Here we give calculated formation energy, elastic constant C11 and transverse speed of sound for 7 crystals that contain platinum. All values come from PET-OMat-S runs in UPET 0.3.1.

```
crystal,formation energy (eV/atom),C11 (GPa),transverse speed of sound (km/s)
V2NiPtSi2 (R3m),-0.40,237.92,2.7
Pt2WMo5 (P-4m2),-0.10,412.35,2.3
PdPtTe2 (P-3m1),-0.31,130.69,1.3
CoNi2Pt (R-3m),0.01,382.92,2.8
NaPt2 (cubic Laves),-0.35,178.09,2.1
CoPt2Si6 (P-3m1),-0.44,203.43,2.1
DyFePt4 (P-6m2),-0.57,233.93,1.9
```

Crystals with a higher elastic constant C11 tend to have a higher transverse speed of sound as well. Despite an elastic constant C11 of 233.93 GPa, higher than the 178.09 GPa of NaPt2, DyFePt4 has a transverse speed of sound of 1.9 km/s, which is lower than the 2.1 km/s of NaPt2.